The elastic constant C13 and bulk modulus of crystals that contain antimony from calculation

For 17 crystals that contain antimony, the elastic constant C13 and bulk modulus given below were calculated with PET-MAD-S 1.6 in UPET. Unlike the other columns, the mean atomic mass comes from the formula, not from the calculations.

| crystal | mean atomic mass (u) | C13 (GPa) | bulk modulus (GPa) |
|---|---|---|---|
| Ag2AuSb (P-3m1) | 133.6 | 74 | 85 |
| CuAuSnSb (P3m1) | 125.2 | 57 | 84 |
| Pt4Pb7Sb (R3) | 196.0 | 64 | 76 |
| AlInSbN (R3m) | 69.4 | 47 | 69 |
| AlGa3Sb2P2 (P3m1) | 67.7 | 30 | 63 |
| AlGa2SbAs2 (I-4m2) | 73.0 | 45 | 62 |
| Al2Ga3SbAs4 (R3m) | 68.5 | 30 | 61 |
| NaSbF4 (R-3m) | 36.8 | 34 | 56 |
| Al3Ga3Sb5P (P3m1) | 77.5 | 27 | 55 |
| In5Sb3P2 (R3m) | 100.1 | 31 | 49 |
| Al2InSb3 (P3m1) | 89.0 | 26 | 48 |
| InAlSb2 (R3m) | 96.3 | 26 | 46 |
| Mg4GaSb (R-3m) | 48.1 | 24 | 46 |
| SrMg2Sb2 (P-3m1) | 76.0 | 20 | 38 |
| BaSrMg4Sb4 (P-3m1) | 80.9 | 20 | 37 |
| Ca4GaSb (R-3m) | 58.6 | 23 | 32 |
| Cs2AgBiSb2 (P-4m2) | 137.7 | 11 | 18 |

Among these crystals, the elastic constant C13 is highest for Ag2AuSb (74 GPa) and lowest for Cs2AgBiSb2 (11 GPa). Crystals with a higher bulk modulus tend to have a higher elastic constant C13 as well. AlGa3Sb2P2 is an exception: its bulk modulus is higher than that of NaSbF4 (63 GPa against 56 GPa), yet its elastic constant C13 is lower (30 GPa against 34 GPa). A mean elastic constant C13 of 21 GPa is found for the 3 crystals that contain magnesium, compared with 38 GPa for all others.